We calculated the maximum atomic spin moment and density of states near the Fermi level of 16 crystals that contain vanadium. The method was PBE, and the program was FLEUR. The results are in the table. Before these calculations, the structures were relaxed with PBEsol. Unlike the other columns, the mean atomic mass was not computed. It was derived from the formula.

<table>
<tr><th>crystal</th><th>structure</th><th>max. spin moment of an atom (μB)</th><th>DOS within 0.2 eV of the Fermi level (states/eV per atom)</th><th>mean atomic mass (u)</th></tr>
<tr><td>HfVGe2</td><td>P4/mmm</td><td>0.702</td><td>0.83</td><td>93.7</td></tr>
<tr><td>VW2N3</td><td>Immm</td><td>1.379</td><td>0.66</td><td>76.8</td></tr>
<tr><td>VRuGe2</td><td>Heusler</td><td>1.980</td><td>0.44</td><td>74.3</td></tr>
<tr><td>VSe</td><td>wurtzite</td><td>2.416</td><td>0.66</td><td>65.0</td></tr>
<tr><td>VSe</td><td>rock salt</td><td>2.332</td><td>1.34</td><td>65.0</td></tr>
<tr><td>VCuTeO</td><td>P4/nmm</td><td>1.816</td><td>0.47</td><td>64.5</td></tr>
<tr><td>Ba2TaVO6</td><td>P4/mmm</td><td>1.479</td><td>0.27</td><td>60.3</td></tr>
<tr><td>HfVS4</td><td>P-4m2</td><td>1.275</td><td>0.53</td><td>59.6</td></tr>
<tr><td>ScV</td><td>CsCl type</td><td>2.015</td><td>1.22</td><td>47.9</td></tr>
<tr><td>VMoN2</td><td>P4/mmm</td><td>0.547</td><td>0.80</td><td>43.7</td></tr>
<tr><td>VMnP2</td><td>P-3m1</td><td>1.469</td><td>0.71</td><td>42.0</td></tr>
<tr><td>Rb2KVF6</td><td>Fm-3m</td><td>1.640</td><td>0.76</td><td>37.5</td></tr>
<tr><td>NbVO4</td><td>I-4m2</td><td>1.518</td><td>0.54</td><td>34.6</td></tr>
<tr><td>VO2</td><td>rutile</td><td>0.914</td><td>0.48</td><td>27.6</td></tr>
<tr><td>VO2</td><td>P4_2/mnm</td><td>0.911</td><td>0.49</td><td>27.6</td></tr>
<tr><td>VAlO3</td><td>R-3</td><td>1.616</td><td>0.51</td><td>25.2</td></tr>
</table>

The largest maximum atomic spin moment belonged to VSe (wurtzite). It came to 2.416 μB. The smallest belonged to VMoN2, at 0.547 μB. Maximum atomic spin moment and mean atomic mass showed no clear relation in this table.